Results for point defects in crystals that contain oxygen: gap between filled and empty levels, maximum shift of a host atom and defect formation energy

The table lists gap between filled and empty levels, maximum shift of a host atom and defect formation energy for 7 point defects in crystals that contain oxygen, calculated with HSE06 in the unnamed code.

| crystal | crystal structure | defect | gap between filled and empty levels (eV) | max. shift of a host atom (Å) | defect formation energy (eV) |
|---|---|---|---|---|---|
| Y2CN2O2 | P6_3/mmc | O interstitial, cell of 43 atoms | 4.61 | 0.890 | 0.83 |
| SrRuTeO6 | P312 | Te interstitial, cell of 28 atoms | 1.21 | 0.437 | 4.26 |
| BaSc2Se4O12 | P-1 | O interstitial, cell of 39 atoms | 5.50 | 0.433 | 0.05 |
| LiH3C3N3ClO3 | R3m | H vacancy, cell of 27 atoms | 2.56 | 0.406 | 3.11 |
| Y3Sc2Al3O12 | Ia-3d | Sc-on-Y antisite, cell of 80 atoms | 5.96 | 0.105 | 0.95 |
| LaBiTeO2 | I4mm | Bi-on-La antisite, cell of 25 atoms | 1.40 | 0.058 | 5.82 |
| La3SO3 | R-3 | S vacancy, cell of 27 atoms | 0.73 | 0.023 | 5.08 |

Crystals whose defect formation energy is higher tend to have a smaller gap between filled and empty levels. This does not hold for the Sc-on-Y antisite in Y3Sc2Al3O12 and the O interstitial in Y2CN2O2. Although the Sc-on-Y antisite in Y3Sc2Al3O12 has the higher defect formation energy (0.95 eV against 0.83 eV), its gap between filled and empty levels of 5.96 eV is larger than the 4.61 eV of the O interstitial in Y2CN2O2. The largest gap between filled and empty levels belongs to the Sc-on-Y antisite in Y3Sc2Al3O12 (5.96 eV), the smallest to the S vacancy in La3SO3 (0.73 eV).

Neutral defects only. Atoms are exchanged with the pure elements.